## Mean nearest-neighbour distance and ionisation energy for a set of films with (11-20) faces

For 10 films with (11-20) faces, mean nearest-neighbour distance and ionisation energy were computed at the PBEsol level using CP2K and are summarized in the table.

```
crystal          crystal structure    film  mean nearest-neighbour distance (Å)  ionisation energy (eV)
CdO(11-20)                wurtzite   5.5 Å                               2.1393                     5.9
CaCuP(11-20)              P6_3/mmc   6.0 Å                               2.4416                     4.2
Ca2BrN(11-20)                 R-3m   7.3 Å                               2.4475                     3.1
AlAs(11-20)               wurtzite  10.1 Å                               2.4558                     5.3
LaYS3(11-20)                  P3m1   4.5 Å                               2.6284                     5.0
SnPbSeS(11-20)                 R3m   4.3 Å                               2.7057                     4.7
GeSnTeSe(11-20)                R3m  10.5 Å                               2.7087                     4.5
CdSe(11-20)              NiAs type   8.1 Å                               2.7637                     5.9
GeTe(11-20)                    R3m   8.3 Å                               2.8173                     4.7
Tl3IBr2(11-20)               P-6m2   6.8 Å                               3.1622                     5.3
```

Tl3IBr2(11-20) has the largest mean nearest-neighbour distance in the table (3.1622 Å), and CdO(11-20) has the smallest mean nearest-neighbour distance (2.1393 Å). Within this table, ionisation energy does not follow mean nearest-neighbour distance in any evident way. Mean nearest-neighbour distance is almost the same for Ca2BrN(11-20) and AlAs(11-20) (2.4475 Å, 2.4558 Å), whereas their ionisation energy values are 3.1 eV and 5.3 eV.